### Table: mean nearest-neighbour distance and density of crystals that contain tantalum

Using VASP 6.6.1 at the r2SCAN level, we calculated the mean nearest-neighbour distance and density of 10 crystals that contain tantalum. The values are listed below.

| crystal | structure | mean nearest-neighbour distance (Å) | density (g/cm³) |
|---|---|---|---|
| TiTa | P4/mmm | 2.8295 | 10.80 |
| TaWMo2As2P2 | Pm | 2.4872 | 10.23 |
| ZrTaCN | P4/mmm | 2.2452 | 10.59 |
| HfTaN | P31m | 2.1912 | 14.63 |
| Rb2TaNbO6 | Fm-3m | 2.1870 | 6.81 |
| TaSO | Cmmm | 2.1803 | 8.24 |
| Na4TaSb3O12 | P-1 | 2.0416 | 6.05 |
| Y2TaNbO8 | P-1 | 2.0123 | 6.12 |
| TaGaO4 | P2/c | 1.9313 | 8.17 |
| TaNbO5 | Pmn2_1 | 1.8775 | 6.02 |

The density ranges from 6.02 g/cm³ for TaNbO5 to 14.63 g/cm³ for HfTaN. On the whole, the mean nearest-neighbour distance is larger where the density is higher. HfTaN and TaWMo2As2P2 go against this tendency. The density is higher for HfTaN (14.63 g/cm³) than for TaWMo2As2P2 (10.23 g/cm³), whereas the mean nearest-neighbour distance of HfTaN, 2.1912 Å, is smaller than that of TaWMo2As2P2, 2.4872 Å. TaGaO4 and Na4TaSb3O12 also go against the trend. The density of TaGaO4 is higher than that of Na4TaSb3O12 (8.17 g/cm³ and 6.05 g/cm³ respectively), but the mean nearest-neighbour distance of TaGaO4, at 1.9313 Å, is smaller than the 2.0416 Å found for Na4TaSb3O12. A similar density does not imply a similar mean nearest-neighbour distance. For TiTa and ZrTaCN the densities are 10.80 g/cm³ and 10.59 g/cm³, whereas the mean nearest-neighbour distances are 2.8295 Å and 2.2452 Å.